### Band gap and density for a set of crystals that contain strontium

This table holds 11 crystals that contain strontium. The band gap and density shown for each were calculated with PBEsol in Quantum ESPRESSO.

| crystal | band gap (eV) | density (g/cm³) |
|---|---|---|
| Sr2HfRuO6 (C2/m) | 0.000 | 7.2 |
| Sr2NiWO6 (P4/mbm) | 0.000 | 7.1 |
| Sr2AuAs (Heusler) | 0.392 | 7.0 |
| BaSrNiAsO6 (F-43m) | 0.000 | 6.5 |
| Sr2TiRuO6 (P4/mmm) | 0.000 | 5.9 |
| SrLi2TaNbO7 (Cmcm) | 1.841 | 5.8 |
| Sr2OsH6 (Fm-3m) | 2.343 | 5.7 |
| Sr2ScNbO6 (I4/mmm) | 2.737 | 5.2 |
| Sr2ScNbO6 (Pmm2) | 1.434 | 5.1 |
| Sr2NbSbO6 (Pmm2) | 0.583 | 5.1 |
| SrMgTeSe (R3m) | 1.808 | 4.8 |

In most cases, the crystals whose density is higher are those whose band gap is smaller. There are exceptions, such as SrLi2TaNbO7 and Sr2NbSbO6: SrLi2TaNbO7 has the higher density (5.8 g/cm³ against 5.1 g/cm³), yet its band gap is larger (1.841 eV against 0.583 eV).

Band gaps calculated with PBEsol are usually smaller than measured ones.